## Table of minimum direct gaps for crystals of two elements

The table lists minimum direct gaps for 11 crystals of two elements, calculated at the MS2 level with GPAW 26.7.0. The geometries were relaxed with rev-vdW-DF2 prior to these calculations. The formula alone fixes the mean atomic mass, so this column is not a computed result.

| crystal | structure | mean atomic mass (u) | minimum direct gap (eV) |
|---|---|---|---|
| BN | wurtzite | 12.4 | 8.96 |
| GeS | Cmcm | 52.3 | 1.06 |
| WSe2 | P6_3/mmc | 113.9 | 1.55 |
| BN | P6_3/mmc | 12.4 | 4.01 |
| GaN | P6_3/mmc | 41.9 | 1.78 |
| WS2 | P6_3/mmc | 82.7 | 1.86 |
| ZrSe2 | CdI2 type | 83.1 | 1.26 |
| BN | rock salt | 12.4 | 6.28 |
| Sn5O6 | P2_1/c | 62.7 | 1.75 |
| GeS | R3m | 52.3 | 0.47 |
| MoTe2 | P6_3/mmc | 117.0 | 1.03 |

The minimum direct gap of BN (wurtzite), 8.96 eV, is the largest minimum direct gap listed, while that of GeS (R3m), 0.47 eV, is the smallest minimum direct gap. Where the minimum direct gap is larger, the mean atomic mass is mostly lower.

Compare WSe2 with GeS (R3m): the minimum direct gap is 1.55 eV against 0.47 eV, while the mean atomic mass is 113.9 u against 52.3 u, so the mean atomic mass of WSe2 is higher despite its larger minimum direct gap. For the 3 crystals that contain boron, the mean minimum direct gap comes to 6.42 eV, while the other crystals give 1.34 eV.